### Calculated density and mean nearest-neighbour distance of crystals that contain selenium

For this screening we calculated the density and mean nearest-neighbour distance of 9 crystals that contain selenium using PET-MAD-S 1.6 as implemented in UPET 0.3.1, and the results are collected in the table. Mean atomic masses are included for reference. They come from the formulas, not from the calculations.

| crystal | density (g/cm³) | mean atomic mass (u) | mean nearest-neighbour distance (Å) |
|---|---|---|---|
| ScAgSe2 (I4_1/amd) | 5.784 | 77.69 | 2.72 |
| SnPb3Te2Se2 (I4/mmm) | 7.490 | 144.18 | 3.16 |
| Cd3Se2S (P-3m1) | 6.639 | 87.87 | 2.79 |
| In2CdSe4 (spinel) | 5.867 | 93.99 | 2.68 |
| MgZn2SeS2 (I-4m2) | 3.816 | 49.69 | 2.39 |
| Mg2SeS (Pmmn) | 3.472 | 39.91 | 2.63 |
| SnBi2Se4 (Cccm) | 6.898 | 121.79 | 2.93 |
| RuSe2 (rutile) | 7.052 | 86.34 | 2.45 |
| AlCuSe2 (P6_3/mmc) | 4.698 | 62.12 | 2.32 |

Crystals with a higher mean atomic mass mostly have a larger mean nearest-neighbour distance as well, though the trend is not strict. An exception to this trend shows up with AlCuSe2 and Mg2SeS. Although AlCuSe2 has the higher mean atomic mass of the two (62.12 u against 39.91 u), its mean nearest-neighbour distance is smaller, at 2.32 Å against 2.63 Å. Among these crystals, SnPb3Te2Se2 has the largest mean nearest-neighbour distance, at 3.16 Å, while AlCuSe2 has the smallest mean nearest-neighbour distance, at 2.32 Å.